**A comparison of defect formation energy, maximum shift of a host atom and outward shift of the neighbours across point defects in crystals that contain silicon**

This table summarizes calculated values of defect formation energy, maximum shift of a host atom and outward shift of the neighbours for 12 point defects in crystals that contain silicon. Each value comes from PBEsol, as implemented in VASP.

```json
[
  {"crystal": "TiSiC2", "crystal structure": "P3m1", "defect": "C vacancy (next to 3 Si and 1 Ti), cell of 35 atoms", "defect formation energy (eV)": 2.431, "max. shift of a host atom (Å)": 0.39, "mean outward shift of neighbours (Å)": -0.05},
  {"crystal": "Si7C", "crystal structure": "Cm", "defect": "C-on-Si antisite (site 6 of 7), cell of 32 atoms", "defect formation energy (eV)": 2.697, "max. shift of a host atom (Å)": 0.67, "mean outward shift of neighbours (Å)": -0.04},
  {"crystal": "HfSi3O8", "crystal structure": "C2/m", "defect": "Si vacancy (site 2 of 2), cell of 23 atoms", "defect formation energy (eV)": 14.016, "max. shift of a host atom (Å)": 0.37, "mean outward shift of neighbours (Å)": 0.15},
  {"crystal": "Si5GeSn2", "crystal structure": "Amm2", "defect": "Si-on-Ge antisite, cell of 32 atoms", "defect formation energy (eV)": 0.037, "max. shift of a host atom (Å)": 0.04, "mean outward shift of neighbours (Å)": -0.03},
  {"crystal": "Si2GeSn", "crystal structure": "P-4m2", "defect": "Si-on-Sn antisite, cell of 32 atoms", "defect formation energy (eV)": -0.279, "max. shift of a host atom (Å)": 0.17, "mean outward shift of neighbours (Å)": -0.17},
  {"crystal": "Si2Ge3SnN8", "crystal structure": "Pm", "defect": "N vacancy (site 1 of 8), cell of 27 atoms", "defect formation energy (eV)": 4.008, "max. shift of a host atom (Å)": 0.48, "mean outward shift of neighbours (Å)": -0.15},
  {"crystal": "W2MoSi6", "crystal structure": "C222", "defect": "Mo-on-W antisite, cell of 36 atoms", "defect formation energy (eV)": -0.586, "max. shift of a host atom (Å)": 0.01, "mean outward shift of neighbours (Å)": 0.00},
  {"crystal": "SiC", "crystal structure": "Cm", "defect": "Si vacancy (site 6 of 6), cell of 23 atoms", "defect formation energy (eV)": 4.260, "max. shift of a host atom (Å)": 0.82, "mean outward shift of neighbours (Å)": 0.36},
  {"crystal": "Pt2Si3", "crystal structure": "P6_3/mmc", "defect": "Pt-on-Si antisite (6-fold site), cell of 30 atoms", "defect formation energy (eV)": 1.859, "max. shift of a host atom (Å)": 0.10, "mean outward shift of neighbours (Å)": 0.10},
  {"crystal": "WMoSi4", "crystal structure": "Cmme", "defect": "Mo-on-W antisite, cell of 36 atoms", "defect formation energy (eV)": -0.469, "max. shift of a host atom (Å)": 0.00, "mean outward shift of neighbours (Å)": 0.00},
  {"crystal": "NbSiC2", "crystal structure": "P3m1", "defect": "C-on-Si antisite, cell of 36 atoms", "defect formation energy (eV)": 3.958, "max. shift of a host atom (Å)": 0.38, "mean outward shift of neighbours (Å)": -0.26},
  {"crystal": "Ru4Si3Ge", "crystal structure": "R3", "defect": "Ge-on-Ru antisite (next to 1 Ge, 6 Ru and 6 Si), cell of 32 atoms", "defect formation energy (eV)": 2.370, "max. shift of a host atom (Å)": 0.23, "mean outward shift of neighbours (Å)": 0.02}
]
```

A larger maximum shift of a host atom generally goes along with a higher defect formation energy in this set. An example of an exception is provided by the C-on-Si antisite in Si7C and the Si vacancy in HfSi3O8. The maximum shift of a host atom is larger for the C-on-Si antisite in Si7C (0.67 Å) than for the Si vacancy in HfSi3O8 (0.37 Å), but the defect formation energy is lower for the C-on-Si antisite in Si7C, at 2.697 eV against 14.016 eV.

All defects are taken to be neutral, with energies given for exchange of atoms with the pure elements.